Using the unnamed code with rVV10, maximum atomic spin moment and density of states near the Fermi level were computed for 6 point defects in crystals that contain titanium, and these values make up the table below.

| crystal | crystal structure | defect | max. spin moment of an atom (μB) | DOS within 0.4 eV of the Fermi level (states/eV per atom) |
|---|---|---|---|---|
| TiS2 | CdI2 type | V-doped, cell of 27 atoms | 0.8 | 0.3 |
| TiMoTe4 | P-6m2 | 25% V | 1.2 | 0.4 |
| TiVSn2Se8 | Cm | I-doped, cell of 24 atoms | 1.2 | 0.5 |
| TiSe2 | CdI2 type | V-doped, cell of 27 atoms | 1.2 | 0.4 |
| TiVP2Te6 | C2 | 25% Se | 1.8 | 0.6 |
| TiMnSe3 | Cm | Ti vacancy, cell of 29 atoms | 3.6 | 0.5 |

Density of states near the Fermi level and maximum atomic spin moment tend to move together here, a higher density of states near the Fermi level mostly coming with a larger maximum atomic spin moment. TiVP2Te6 with 25% Se runs against this trend. Its density of states near the Fermi level is higher than that of the Ti vacancy in TiMnSe3 (0.6 states/eV per atom against 0.5 states/eV per atom), yet its maximum atomic spin moment is smaller (1.8 μB against 3.6 μB). Reading down the column, TiVP2Te6 with 25% Se has the highest density of states near the Fermi level, 0.6 states/eV per atom, and V-doped TiS2 the lowest, 0.3 states/eV per atom.